# Computed minimum direct gap, shear modulus and elastic constant C13 for crystals of space group R3m

Using PBEsol as implemented in VASP 6.6.1, we obtain the minimum direct gap, shear modulus and elastic constant C13 of 9 crystals of space group R3m, shown in the table.

| crystal | minimum direct gap (eV) | shear modulus (GPa) | C13 (GPa) |
|---|---|---|---|
| Ga3B2P5 | 0.64 | 70 | 49.50 |
| AlCdPS | 1.79 | 31 | 47.34 |
| MgSnSeS | 0.57 | 31 | 47.19 |
| Zn2SeS | 1.43 | 31 | 42.65 |
| Mg2Zn3Se2S3 | 1.83 | 23 | 40.41 |
| Al7Sb2As4P | 0.71 | 36 | 35.89 |
| MgSe | 2.52 | 15 | 34.78 |
| NaAsTeSe | 1.20 | 22 | 22.87 |
| Li3SbTe3S | 0.29 | 4 | 4.84 |

A higher shear modulus largely goes together with a higher elastic constant C13, though not for every pair of crystals. The tendency does not hold for Al7Sb2As4P and AlCdPS. With a shear modulus of 36 GPa, Al7Sb2As4P exceeds AlCdPS (31 GPa) in this respect, but its elastic constant C13 of 35.89 GPa is lower than that of AlCdPS, which is 47.34 GPa. Ga3B2P5 has the highest shear modulus in the table (70 GPa), and Li3SbTe3S has the lowest shear modulus (4 GPa). Averaged over the 3 crystals that contain phosphorus, the shear modulus is 46 GPa, compared with 21 GPa for the rest.